# Table of minimum direct gap and lattice parameter a for crystals of space group P4_2/mnm that contain fluorine

Listed below are the minimum direct gap and lattice parameter a of 6 crystals of space group P4_2/mnm that contain fluorine, each computed at the PBE level with SIESTA.

```
crystal  minimum direct gap (eV)  a (Å)
FeF2                        0.35   4.69
ZnF2                        3.97   4.72
Li2PtF6                     2.29   4.72
NiF2                        1.28   4.72
Li2TiF6                     4.41   4.68
MnF2                        2.58   4.94
```

The lattice parameter a was largest for MnF2 (4.94 Å) and smallest for Li2TiF6 (4.68 Å). The data gave no indication that the minimum direct gap and the lattice parameter a were related.